# Results for crystals of space group I-42d: band gaps

The table below lists the band gaps of 6 crystals of space group I-42d, calculated with TASK in GPAW. The underlying structures are those obtained from an earlier relaxation with r2SCAN. The mean atomic mass is obtained from the formula of each compound and is therefore not an outcome of the calculations.

| crystal | band gap (eV) | mean atomic mass (u) |
|---|---|---|
| GaAgTe2 | 1.189 | 108 |
| AlAgSe2 | 2.778 | 73 |
| AlInP2 | 2.632 | 51 |
| LiAlSe2 | 4.677 | 48 |
| AlCuSe2 | 2.283 | 62 |
| AlAuSe2 | 1.306 | 95 |

Among the entries, LiAlSe2 has the largest band gap, at 4.677 eV, and GaAgTe2 has the smallest band gap, at 1.189 eV. Crystals with a higher mean atomic mass tend to have a smaller band gap, although the relation is not strict. Against this tendency, AlAgSe2 has a higher mean atomic mass than AlInP2 (73 u and 51 u) but a larger band gap (2.778 eV and 2.632 eV). The series AlCuSe2 2.283 eV, AlAgSe2 2.778 eV, AlAuSe2 1.306 eV replaces one element by successive members further down the same group. The band gap neither rises nor falls consistently over these steps.